For 9 point defects in crystals that contain silicon, the gap between filled and empty levels and maximum atomic spin moment given below were obtained from revPBE calculations carried out in GPAW 26.7.0. The crystal structures used here had previously been relaxed with PBE.

| crystal | crystal structure | defect | gap between filled and empty levels (eV) | max. spin moment of an atom (μB) |
|---|---|---|---|---|
| TiSiO4 | Pnc2 | Ti vacancy, cell of 23 atoms | 0.000 | 0.42 |
| MgSiN2 | Pna2_1 | 25% B | 0.000 | 0.09 |
| LuScSi2O7 | C2 | F-doped, cell of 33 atoms | 0.000 | 0.31 |
| SiSnC2 | P6_3mc | 25% Bi | 0.091 | 0.25 |
| SnSiO4 | P2 | 4.17% N | 0.442 | 0.28 |
| MgSiP2 | I-42d | Si-on-P antisite, cell of 32 atoms | 0.477 | 0.19 |
| Hf2SiGeO8 | I-4 | Ta-doped, cell of 24 atoms | 0.673 | 0.71 |
| Si3N4 | P31c | C-doped, cell of 28 atoms | 0.956 | 0.23 |
| SiO2 | C2 | P-doped, cell of 24 atoms | 1.579 | 0.31 |

Within this set, the maximum atomic spin moment gives no useful indication of the gap between filled and empty levels.